## The Fermi velocity, lattice parameter a and density of states near the Fermi level of crystals of space group P-3m1

Using SIESTA and the vdW-DF-C09 method, we computed the Fermi velocity, lattice parameter a and density of states near the Fermi level for 7 crystals of space group P-3m1, and the table gathers them in one place. One column is different in kind: the mean atomic mass is simply worked out from the formula of each crystal.

| crystal | mean Fermi velocity (×10⁵ m/s) | mean atomic mass (u) | a (Å) | DOS within 0.2 eV of the Fermi level (states/eV per atom) |
|---|---|---|---|---|
| NiAuBi2 | 6.0 | 168 | 4.378 | 0.5 |
| NiPdBi2 | 6.4 | 146 | 4.225 | 0.6 |
| NiRuBi2 | 4.9 | 144 | 4.140 | 0.7 |
| ZnNiBi2 | 6.5 | 136 | 4.440 | 0.4 |
| AlWN2 | 7.2 | 60 | 2.831 | 0.2 |
| AlMoN2 | 6.5 | 38 | 2.836 | 0.3 |
| ZrAlN2 | 7.1 | 37 | 3.004 | 0.2 |

There is a general tendency in the table for a higher Fermi velocity to go along with a lower density of states near the Fermi level. Compare NiPdBi2 and NiAuBi2: the Fermi velocity is higher for NiPdBi2 (6.4 ×10⁵ m/s, against 6.0 ×10⁵ m/s), while the density of states near the Fermi level is higher (0.6 states/eV per atom, against 0.5 states/eV per atom). If we separate the 4 crystals that contain nickel from the rest, the mean density of states near the Fermi level comes to 0.6 states/eV per atom for that group and 0.2 states/eV per atom for the others.